# How crystals that contain cobalt compare: volume per atom and Fermi velocity

We calculated the volume per atom and Fermi velocity of 11 crystals that contain cobalt. The method was vdW-DF-cx, and the program was SIESTA 5.4.2. The results fill the table below. Unlike the other values, the mean atomic mass is fixed by the formula alone.

| crystal | structure | volume per atom (Å³) | mean atomic mass (u) | mean Fermi velocity (×10⁵ m/s) |
|---|---|---|---|---|
| TiMnCo2 | Heusler | 11.97 | 55 | 2.8 |
| FeCoPdRh | Pmmm | 12.81 | 81 | 3.1 |
| Co3Ni | P4/mmm | 10.49 | 59 | 3.0 |
| Co2PI | P-6m2 | 15.83 | 69 | 2.9 |
| GaCo | CsCl type | 11.75 | 64 | 2.6 |
| CoN2 | CdI2 type | 8.31 | 29 | 3.2 |
| CoNiSi | half-Heusler | 12.57 | 49 | 1.8 |
| TiCo2Sn | Heusler | 13.67 | 71 | 2.2 |
| CoNiPdPt | Pmmm | 12.90 | 105 | 2.7 |
| TiCo | CsCl type | 12.80 | 53 | 3.2 |
| TaCo2Ag | P4/mmm | 13.25 | 102 | 4.2 |

The Fermi velocity ranges from 1.8 ×10⁵ m/s for CoNiSi up to 4.2 ×10⁵ m/s for TaCo2Ag. There is no obvious pattern between the Fermi velocity and the volume per atom in these data.